The values of band gaps in this table are calculated, not measured. They come from HSE06 runs in VASP for 11 crystals of space group P4mm that contain oxygen. All calculations start from structures that had been relaxed with rev-vdW-DF2. The mean atomic mass needs no calculation. The formula fixes it.

\begin{tabular}{lrr}
\hline
crystal & mean atomic mass (u) & band gap (eV) \\
\hline
CoIrSb2O6 & 59 & 0.00 \\
CdCu2Sn3O6 & 58 & 0.00 \\
CdCu2Pb3O6 & 80 & 0.00 \\
CoIrBi2O6 & 77 & 0.00 \\
RuBiO3 & 72 & 0.00 \\
CaCdSnO3 & 53 & 1.07 \\
MgSn3O4 & 56 & 1.71 \\
ZnSn3O4 & 61 & 1.72 \\
CdPbO2 & 88 & 2.48 \\
ZrTi2Pb3O9 & 64 & 2.88 \\
ZrHf2Pb3O9 & 81 & 3.30 \\
\hline
\end{tabular}

CdCu2Pb3O6 and ZrHf2Pb3O9 match closely in mean atomic mass (80 u, 81 u). Their band gap values of 0.00 eV and 3.30 eV do not. No clear link between mean atomic mass and band gap appears here.